Collected here are 9 crystals that contain caesium together with their transverse speed of sound and shear modulus, as calculated in MACE with MACE-MPA-0.

| crystal | structure | transverse speed of sound (km/s) | shear modulus (GPa) |
|---|---|---|---|
| CsRbPb2Br6 | Pmn2_1 | 1.058 | 5 |
| CsNiP3O9 | R3 | 3.139 | 30 |
| CsMnF3 | cubic perovskite | 2.550 | 31 |
| CsRbNa4B2O6 | Pmm2 | 2.398 | 20 |
| CsBaI3 | Cmcm | 1.085 | 5 |
| Cs4Si2As3P | Cm | 1.449 | 8 |
| CsYNi4As4 | C2/m | 1.915 | 22 |
| Cs2NbSbO6 | Fm-3m | 3.779 | 94 |
| Cs2Na2SiO4 | P-1 | 1.556 | 9 |

Among these crystals, CsRbPb2Br6 has the lowest transverse speed of sound, 1.058 km/s, and Cs2NbSbO6 the highest, 3.779 km/s. On the whole, the transverse speed of sound is higher where the shear modulus is higher, although the rule is not strict. One exception is CsMnF3, which has a higher shear modulus than CsNiP3O9 (31 GPa against 30 GPa) but a lower transverse speed of sound (2.550 km/s against 3.139 km/s). Among the crystals, 4 contain oxygen. Their transverse speed of sound averages 2.718 km/s, while that of the others averages 1.611 km/s.